This entry lists 14 crystals of two elements together with their transverse speed of sound, elastic constant C13 and elastic constant C33, which I obtained from MACE-MPA-0+D3(BJ) calculations in MACE 0.3.16.

| crystal | transverse speed of sound (km/s) | C13 (GPa) | C33 (GPa) |
|---|---|---|---|
| SiO2 (P3_121) | 4.024 | 14.1 | 103.0 |
| B2S3 (P3_121) | 2.976 | 17.3 | 47.2 |
| NaN3 (R-3m) | 2.984 | 24.8 | 117.3 |
| AgI (wurtzite) | 0.859 | 25.6 | 42.8 |
| ZnTe (wurtzite) | 1.872 | 30.9 | 97.5 |
| ZnSe (wurtzite) | 2.236 | 40.0 | 128.3 |
| GaAs (wurtzite) | 2.574 | 41.0 | 161.7 |
| CdTe (P3_221) | 1.648 | 41.9 | 89.8 |
| GaP (wurtzite) | 3.143 | 45.0 | 195.6 |
| InN (wurtzite) | 2.755 | 76.5 | 191.9 |
| Y2O3 (R-3c) | 3.418 | 88.1 | 170.9 |
| Lu2O3 (R-3c) | 2.872 | 99.2 | 225.5 |
| Sn3N4 (P6_3/m) | 2.490 | 103.9 | 237.9 |
| TiO2 (rutile) | 4.865 | 144.8 | 439.8 |

There is a tendency for the elastic constant C13 to be higher in crystals whose elastic constant C33 is higher, but it does not hold for every pair. An exception I find is SiO2, whose elastic constant C33 (103.0 GPa) is higher than that of AgI (42.8 GPa) while its elastic constant C13 (14.1 GPa) is lower than that of AgI (25.6 GPa).

NaN3 and CdTe are another exception: NaN3 has the higher elastic constant C33 (117.3 GPa against 89.8 GPa), yet its elastic constant C13 is lower (24.8 GPa against 41.9 GPa). For the 4 entries that contain oxygen, the mean elastic constant C13 comes to 86.5 GPa, compared with 44.7 GPa for all others.